# Calculated bulk modulus and mean nearest-neighbour distance for crystals that contain lanthanum

The table lists bulk modulus and mean nearest-neighbour distance for 18 crystals that contain lanthanum. All values were calculated with PET-OMat-S in UPET.

| crystal | bulk modulus (GPa) | mean nearest-neighbour distance (Å) |
|---|---|---|
| CaLa5 (C2/m) | 22.0 | 3.70 |
| Cs3LaLu2S6 (C2/m) | 40.3 | 2.93 |
| LaTiPb4 (P6/mmm) | 50.5 | 3.22 |
| La2Al3In (Pmm2) | 52.7 | 2.89 |
| LaClO (P4/nmm) | 67.6 | 2.66 |
| LaNiAg (P-62m) | 70.9 | 2.82 |
| LaTiGa4 (P6/mmm) | 76.2 | 2.72 |
| LaCrGe2 (Cmcm) | 76.7 | 2.69 |
| LaNiSb (half-Heusler) | 82.2 | 2.87 |
| LaAlInAu3 (P2/m) | 89.0 | 2.84 |
| NaLaCu10 (P6/mmm) | 91.9 | 2.56 |
| La2Zn3Ni3PdGe3 (P3m1) | 93.7 | 2.64 |
| LaLuO3 (P-6m2) | 103.8 | 2.30 |
| LaCrSO2 (P4/mmm) | 129.0 | 2.25 |
| LaSc2FeO6 (R3) | 145.0 | 2.10 |
| LaAl7N8 (P4/mmm) | 154.4 | 1.96 |
| La2FeCoO6 (Fm-3m) | 173.0 | 2.08 |
| La4Al3FeO12 (Im-3m) | 178.4 | 2.06 |

Mean nearest-neighbour distance and bulk modulus tend to move in opposite directions. Where the mean nearest-neighbour distance is larger, the bulk modulus is mostly lower. An example that breaks the trend is LaNiSb, whose mean nearest-neighbour distance of 2.87 Å is larger than the 2.66 Å of LaClO, but whose bulk modulus of 82.2 GPa is higher than the 67.6 GPa of LaClO. For bulk modulus, the top value is 178.4 GPa, for La4Al3FeO12. The bottom value is 22.0 GPa, for CaLa5. The mean bulk modulus is 165.5 GPa over the 3 crystals that contain iron. Over the others it is 80.1 GPa.